Density, effective hole mass and effective electron mass of crystals that contain sulfur

The table below lists the density, effective hole mass and effective electron mass of 13 crystals that contain sulfur, calculated with r2SCAN in GPAW. Mean atomic masses were not computed in this study but derived from the formulas.

```
crystal           density (g/cm³)  hole mass (mₑ)  mean atomic mass (u)  electron mass (mₑ)
Mn2SeSO8 (Amm2)              3.80             1.2                  29.1               0.535
ZnBeS2 (P-4m2)               3.41             0.5                  34.6               0.405
LuScB2S6 (R-3)               3.60             0.6                  43.4               1.057
LiAgGeS3 (P2_1)              3.67             1.6                  47.3               0.373
ZnCuAgGeS4 (I-4)             4.54             0.4                  54.7               0.161
Mg4Te2SeS (P3m1)             3.33             0.6                  57.9               0.243
ZnIn2S4 (P-42m)              4.19             0.5                  60.5               0.204
InCdS2Cl (P2/m)              4.50             1.0                  65.4               0.216
MgSnPbS3 (P3m1)              5.38             0.2                  74.4               0.309
In3TlS4 (I-42m)              5.47             0.5                  84.6               0.551
Ge5Te4S (Cm)                 5.69             0.3                  90.6               0.237
Cd3Te2S (Cm)                 5.49             0.2                 104.1               0.102
CdHgSeS (P3m1)               6.40             0.1                 106.0               0.043
```

Crystals with a higher mean atomic mass tend to have a higher density as well, though not without exceptions. Mg4Te2SeS goes against the trend when set beside Mn2SeSO8. Its mean atomic mass is higher, 57.9 u against 29.1 u, while its density is lower, 3.33 g/cm³ against 3.80 g/cm³. Mg4Te2SeS is less dense than Mn2SeSO8 even though its atoms are heavier. The reason is the volume per atom: 28.87 Å³ for Mg4Te2SeS against 12.71 Å³ for Mn2SeSO8. CdHgSeS has the highest density in the set, at 6.40 g/cm³, while the lowest density belongs to Mg4Te2SeS, at 3.33 g/cm³. The 3 crystals that contain cadmium have a mean density of 5.46 g/cm³, compared with 4.31 g/cm³ for the rest.